For 17 films with (100) faces, the table gives the surface energy, ionisation energy and minimum direct gap as calculated with r2SCAN+D3(BJ). The calculations were run in the unnamed code.

```
crystal	crystal structure	film	surface energy (J/m²)	ionisation energy (eV)	minimum direct gap (eV)
ZrHfO4(100)	Pmmn	8.9 Å	1.91	5.34	3.641
Sr2HfSnO6(100)	I4/m	8.5 Å	1.60	6.25	3.126
ScZrTaO6(100)	P4_2nm	4.8 Å	1.42	8.01	4.501
Ag2HgGeSe4(100)	I-42m	5.9 Å	0.52	5.89	1.444
ZnO(100)	P4_2/mnm	11.0 Å	0.94	5.77	1.412
La4S3N2(100)	Pnnm	6.8 Å	0.96	4.92	2.268
Ba2HfSe4(100)	I4/mmm	12.8 Å	0.56	4.57	1.250
Ga2O3(100)	Pbcn	11.0 Å	1.61	6.79	3.020
AlGa4P5(100)	Imm2	7.8 Å	1.10	5.67	1.549
BaCdPF(100)	P4/nmm	6.6 Å	0.91	3.74	1.119
ZrTiO4(100)	I-4m2	3.9 Å	0.89	7.49	4.358
SnO2(100)	rutile	9.7 Å	1.66	8.42	2.288
V2O5(100)	Pmmn	3.5 Å	0.59	7.88	2.776
Ag2SnSeS2(100)	Cmc2_1	18.3 Å	0.33	5.50	0.917
SiC(100)	C2/m	10.0 Å	1.57	4.31	1.441
ZnP2(100)	Pna2_1	18.4 Å	0.80	5.18	1.857
ZnCd2Se2S(100)	I-4m2	8.4 Å	0.52	5.96	1.944
```

Across most of the table, the crystals with a higher ionisation energy are also the ones with a larger minimum direct gap. One exception is ZnO(100) compared with La4S3N2(100): its ionisation energy is higher, 5.77 eV against 4.92 eV, but its minimum direct gap of 1.412 eV is smaller than the 2.268 eV of La4S3N2(100).